Here we compare maximum atomic spin moment and density of states near the Fermi level for 7 films that contain copper. The values come from calculations with LDA, run in SIESTA. The structures were relaxed beforehand with PBE, a different method.

```
crystal       crystal structure                    film  max. spin moment of an atom (μB)  DOS within 0.2 eV of the Fermi level (states/eV per atom)
Ni2Cu(11-20)          CdI2 type                   5.0 Å                              0.63                                                      1.838
Ni2CuIr(110)               Pmmm                   6.4 Å                              0.47                                                      1.706
CoNi2Cu(110)               P4mm                   7.1 Å                              1.82                                                      1.451
VCoCu(100)                 I4mm                   4.5 Å                              1.09                                                      1.391
Fe6CoCu(010)                  –  8 Å, Cu at the surface                              2.75                                                      0.948
MnZn2Cu(110)             P4/mmm                   7.7 Å                              3.66                                                      0.645
Al2CoCu(110)             P4/mmm                  12.2 Å                              0.01                                                      0.583
```

Ni2Cu(11-20) has the highest density of states near the Fermi level in the table, at 1.838 states/eV per atom. Al2CoCu(110) has the lowest density of states near the Fermi level, at 0.583 states/eV per atom. Compare density of states near the Fermi level with maximum atomic spin moment. No clear pattern emerges in this table. Split the table in two. The 3 crystals that contain nickel average 1.665 states/eV per atom in density of states near the Fermi level, the others 0.892 states/eV per atom.